### Computed density, density of states near the Fermi level and volume per atom for crystals that contain niobium

The table lists the density, density of states near the Fermi level and volume per atom of 12 crystals that contain niobium, calculated with r2SCAN in the unnamed plane-wave code.

| crystal | density (g/cm³) | DOS within 0.2 eV of the Fermi level (states/eV per atom) | volume per atom (Å³) |
|---|---|---|---|
| Ti2Nb (Cmcm) | 5.9 | 1.216 | 17.575 |
| Nb2GeC (P6_3/mmc) | 7.8 | 0.335 | 14.364 |
| Nb7V (I4/mmm) | 8.3 | 1.505 | 17.455 |
| ZrNbMo2 (P2/m) | 8.9 | 1.054 | 17.547 |
| Nb3Ag (Cmmm) | 9.0 | 0.708 | 17.756 |
| NbNi3 (I4/mmm) | 9.3 | 0.396 | 12.053 |
| TaNbAsP (Imm2) | 9.5 | 0.133 | 16.638 |
| ZrHfNb2N4 (P-6m2) | 9.5 | 0.370 | 11.202 |
| HfNb3N4 (P-6m2) | 9.8 | 0.191 | 10.870 |
| NbWSiGe (Pmm2) | 9.9 | 0.490 | 15.893 |
| Nb3Ir (Pm-3n) | 11.4 | 0.557 | 17.079 |
| Ta3Nb2 (I4/mmm) | 13.4 | 1.425 | 18.055 |

The density of states near the Fermi level is highest for Nb7V, at 1.505 states/eV per atom, and lowest for TaNbAsP, at 0.133 states/eV per atom. Across the table, a higher density of states near the Fermi level and a larger volume per atom generally occur together. Nb7V runs against this trend: its density of states near the Fermi level is higher than that of Nb3Ag (1.505 states/eV per atom against 0.708 states/eV per atom), yet its volume per atom is smaller (17.455 Å³ against 17.756 Å³). NbNi3 and TaNbAsP likewise deviate from the trend. With 0.396 states/eV per atom, the density of states near the Fermi level of NbNi3 is higher than the 0.133 states/eV per atom of TaNbAsP, but the volume per atom of NbNi3 is smaller: 12.053 Å³ against 16.638 Å³.

Whether each of these crystals can actually be made is not settled by such calculations, and some are known only in theory.